Calculated Young's modulus, volume per atom and longitudinal speed of sound of crystals that contain aluminium

We calculated the Young's modulus, volume per atom and longitudinal speed of sound of 8 crystals that contain aluminium. The method was PBEsol, and the program was the unnamed code. The mean atomic mass is not a calculated result. It follows from the formula.

| crystal | Young's modulus (GPa) | mean atomic mass (u) | volume per atom (Å³) | longitudinal speed of sound (km/s) |
|---|---|---|---|---|
| TiNbAl2 (P4/mmm) | 173.57 | 49 | 16.1 | 6.7 |
| Al5FeCu4 (P4/mmm) | 155.52 | 44 | 12.5 | 6.1 |
| Al2GaAg3O6 (C2/m) | 158.30 | 45 | 11.3 | 6.1 |
| TiNbAlMo (F-43m) | 137.59 | 66 | 16.0 | 6.0 |
| ZrTaAl2 (P4/mmm) | 168.05 | 82 | 17.5 | 5.4 |
| AlB2Sb3 (C222_1) | 132.80 | 69 | 21.2 | 5.3 |
| Sr2Al3Ge3PbH3 (R3) | 89.30 | 57 | 18.8 | 4.5 |
| Al2In2BiAs3 (Pm) | 71.47 | 90 | 27.5 | 4.1 |

The longitudinal speed of sound ranges from 4.1 km/s for Al2In2BiAs3 to 6.7 km/s for TiNbAl2. Crystals with a higher longitudinal speed of sound mostly have a higher Young's modulus as well. There are exceptions. Compare Al5FeCu4 and ZrTaAl2: longitudinal speed of sound 6.1 km/s and 5.4 km/s, Young's modulus 155.52 GPa and 168.05 GPa. Here the crystal with the higher longitudinal speed of sound has the lower Young's modulus, against the trend.